## The band gaps of crystals that contain oxygen

Using LDA calculations run in VASP, the band gaps were determined for 10 crystals that contain oxygen. The results are shown below. The geometries were taken from an earlier relaxation with PBE. Of the quantities in the table, the mean atomic mass is the one that follows from the formula rather than from a calculation.

| crystal | structure | band gap (eV) | mean atomic mass (u) |
|---|---|---|---|
| VO2 | C2/m | 0.00 | 27.6 |
| TiFe2O4 | spinel | 0.00 | 31.9 |
| Sr2NbFeO6 | P4/mmm | 0.00 | 42.0 |
| LaAlO3 | P3m1 | 1.94 | 42.8 |
| ZnSnO3 | R-3 | 1.23 | 46.4 |
| NbSbO4 | Pnna | 2.50 | 46.4 |
| WSn3O8 | P2 | 0.56 | 55.7 |
| HfNbO4 | Pmmn | 0.00 | 55.9 |
| Hf3TiO8 | P-4m2 | 2.19 | 59.3 |
| IrO2 | P4_2/mnm | 0.00 | 74.7 |

No clear relation between the mean atomic mass and the band gap is apparent in this table. Although the mean atomic mass of Sr2NbFeO6 (42.0 u) is close to that of LaAlO3 (42.8 u), the band gap is 0.00 eV for the one and 1.94 eV for the other.